## Point defects in crystals that contain selenium: density of states near the Fermi level, change in volume per atom and distance to the site's neighbours

The table below gives density of states near the Fermi level, change in volume per atom and distance to the site's neighbours for 12 point defects in crystals that contain selenium, all calculated with rev-vdW-DF2 using VASP 6.6.1.

| crystal | crystal structure | defect | DOS within 0.4 eV of the Fermi level (states/eV per atom) | change in volume (%) | mean distance to neighbours (Å) |
|---|---|---|---|---|---|
| ZrPtSe2S2 | P3m1 | Y-doped, cell of 24 atoms | 0.21 | -0.9 | 2.73 |
| NbRhTe2Se2 | Pm | Cl-doped, cell of 24 atoms | 0.34 | 1.0 | 2.57 |
| YNbSe4 | P2/m | Mo-doped, cell of 24 atoms | 0.36 | -1.2 | 2.59 |
| ZrHfTa2Se8 | P2/m | 12.5% As | 0.36 | -0.7 | 2.63 |
| Pt2SnSe6 | P-3m1 | 16.7% Sb | 0.37 | 3.0 | 3.17 |
| NbPt2Se6 | P-3m1 | 12.5% Bi | 0.39 | 3.1 | 2.79 |
| TaWTe2Se2 | P3m1 | 12.5% N, +2% biaxial strain in the (0001) plane | 0.45 | -0.4 | 2.02 |
| TiWTe2Se2 | P-6m2 | S-doped, cell of 24 atoms | 0.49 | -1.5 | 2.42 |
| ZrTeSe | P-6m2 | 25% Sb | 0.60 | -2.2 | 3.08 |
| Pt2TeSe3 | P3m1 | 12.5% Fe | 0.61 | -0.7 | 2.49 |
| TiPtTe2Se2 | P-3m1 | Rh-doped, cell of 24 atoms | 0.63 | -0.7 | 2.63 |
| TaMoTe2Se2 | P3m1 | In-doped, cell of 24 atoms | 0.68 | 3.1 | 2.85 |

Of all entries, In-doped TaMoTe2Se2 has the highest density of states near the Fermi level, at 0.68 states/eV per atom, and Y-doped ZrPtSe2S2 has the lowest, at 0.21 states/eV per atom. I looked for a link between change in volume per atom and density of states near the Fermi level here and did not find a clear one. Of the entries, 7 contain tellurium. Their mean density of states near the Fermi level is 0.54 states/eV per atom, while the other crystals come to 0.34 states/eV per atom.